## Calculated density, band gap and mean nearest-neighbour distance for crystals that contain sulfur

For this exercise we calculated the density, band gap and mean nearest-neighbour distance of 6 crystals that contain sulfur with rev-vdW-DF2, using VASP, and collected the results in the table. Unlike the other values, the mean atomic mass needs no calculation beyond the formula.

```
crystal           density (g/cm³)  band gap (eV)  mean nearest-neighbour distance (Å)  mean atomic mass (u)
HfPtSe2S2 (P3m1)            7.565          0.269                               2.5205                    99
WMo3S8 (Pm)                 5.549          0.000                               2.4166                    61
In2S3 (R-3m)                4.811          0.442                               2.5950                    65
MnSeS (P2/m)                4.968          0.000                               2.3649                    55
TaWMo2S8 (Cm)               6.239          0.000                               2.4151                    68
Ge4SnTe2S3 (R3m)            5.239          0.327                               2.7202                    76
```

In most cases, the crystal with the larger mean nearest-neighbour distance also has the larger band gap. Compare Ge4SnTe2S3 with In2S3. Although Ge4SnTe2S3 has the larger mean nearest-neighbour distance of the two (2.7202 Å against 2.5950 Å), its band gap of 0.327 eV is smaller than the 0.442 eV of In2S3.